### Computed band gap, volume per atom and density in crystals that contain tellurium

This table holds 8 crystals that contain tellurium. The band gap, volume per atom and density shown for each were calculated with r2SCAN in the unnamed plane-wave code.

```
crystal             band gap (eV)  volume per atom (Å³)  density (g/cm³)
CuPtTe2 (P4/mmm)            0.000                20.988             10.2
Zn2Cd4Te3S3 (C2)            1.064                27.784              5.3
NaCuTe (P4/nmm)             1.232                22.538              5.3
HgTe (P6_422)               0.000                31.754              8.6
Hg4Te2SeS (P4/mmm)          0.000                25.456              9.5
LaTe (NiAs type)            0.000                35.059              6.3
BaLaAgTeO6 (F-43m)          0.818                14.613              6.9
GaInCu2Te4 (I-4)            0.596                28.817              5.9
```

In most cases, the crystals whose band gap is larger are those whose density is lower. Among the exceptions I count BaLaAgTeO6 and LaTe. Here the crystal with the larger band gap, BaLaAgTeO6 (0.818 eV against 0.000 eV), has the higher density (6.9 g/cm³ against 6.3 g/cm³).